### Crystals that contain oxygen compared by volume per atom and band gap

The table lists the volume per atom and band gap of 6 crystals that contain oxygen, calculated with HSE06 in the unnamed plane-wave code.

| crystal | structure | volume per atom (Å³) | band gap (eV) |
|---|---|---|---|
| SrCu2O3 | Cmmm | 13.305 | 0.00 |
| NiPdO2 | R-3m | 10.526 | 0.00 |
| PbO | rock salt | 17.599 | 0.17 |
| Ba2TaAsO6 | Fm-3m | 14.159 | 3.36 |
| ZrTiO4 | Pmc2_1 | 18.523 | 4.31 |
| SiO2 | P4_12_12 | 15.148 | 7.40 |

Volume per atom and band gap mostly change together, with larger volumes per atom going along with larger band gaps. PbO and Ba2TaAsO6 go against this. PbO has the larger volume per atom (17.599 Å³ against 14.159 Å³), yet its band gap, 0.17 eV, is smaller than that of Ba2TaAsO6, 3.36 eV.